The substitution energy and gap between filled and empty levels shown for the following 6 arsenic-doped crystals that contain oxygen were obtained by calculation, with PBE as the method and CP2K as the code.

\begin{tabular}{lrrrr}
\hline
crystal & crystal structure & defect & substitution energy (eV) & gap between filled and empty levels (eV) \\
\hline
CuBiSeO & P4/nmm & As-doped, cell of 32 atoms & 0.9 & 0.000 \\
ZrSO & P4/nmm & As-doped, cell of 24 atoms & 2.6 & 0.000 \\
Li8S3O & Pm-3m & As-doped, cell of 48 atoms & 4.0 & 0.000 \\
GaPO4 & I-4 & As-doped, cell of 30 atoms & 4.2 & 4.049 \\
Li2TaNbO6 & R3 & As-doped, cell of 40 atoms & 6.4 & 0.692 \\
Sc2O3 & R-3c & As-doped, cell of 40 atoms & 8.6 & 0.735 \\
\hline
\end{tabular}

Crystals with a larger gap between filled and empty levels tend to have a higher substitution energy as well. For As-doped GaPO4 and As-doped Li2TaNbO6, the relation is reversed. The gap between filled and empty levels of As-doped GaPO4 is larger (4.049 eV against 0.692 eV), but its substitution energy is lower (4.2 eV against 6.4 eV).